Ionisation energy, electron affinity, surface energy and minimum direct gap for a set of films with (11-20) faces

All ionisation energy, electron affinity, surface energy and minimum direct gap values in the following table come from r2SCAN calculations in the unnamed plane-wave code. The table covers 9 films with (11-20) faces.

```
crystal	crystal structure	film	ionisation energy (eV)	electron affinity (eV)	surface energy (J/m²)	minimum direct gap (eV)
K2PtC2(11-20)	P-3m1	10.2 Å	2.214	1.4	0.4	0.77
Sc2AlInN4(11-20)	R-3m	6.3 Å	4.259	3.3	2.2	0.99
CdHgTeS(11-20)	R3m	8.9 Å	5.614	4.3	0.2	1.29
YScInN3(11-20)	P3m1	10.1 Å	3.756	2.5	2.1	1.30
GaInAs2(11-20)	R3m	8.3 Å	5.195	3.8	0.6	1.37
GaInP2(11-20)	P3m1	10.0 Å	5.506	3.8	0.6	1.88
Zn2Cd3Te3S2(11-20)	R3m	8.5 Å	5.702	3.7	0.2	1.96
ScInN2(11-20)	P3m1	3.6 Å	4.609	2.8	1.5	1.98
CsIBr2(11-20)	R-3m	16.1 Å	6.091	4.0	0.1	2.21
```

Of all entries, Sc2AlInN4(11-20) has the highest surface energy, at 2.2 J/m², and CsIBr2(11-20) the lowest, at 0.1 J/m². In most cases, the crystals whose surface energy is higher are those whose ionisation energy is lower. There are exceptions, such as ScInN2(11-20) and K2PtC2(11-20): ScInN2(11-20) has the higher surface energy (1.5 J/m² against 0.4 J/m²), yet its ionisation energy is higher (4.609 eV against 2.214 eV). A mean surface energy of 1.9 J/m² holds for the 3 crystals that contain nitrogen, and one of 0.3 J/m² for all others.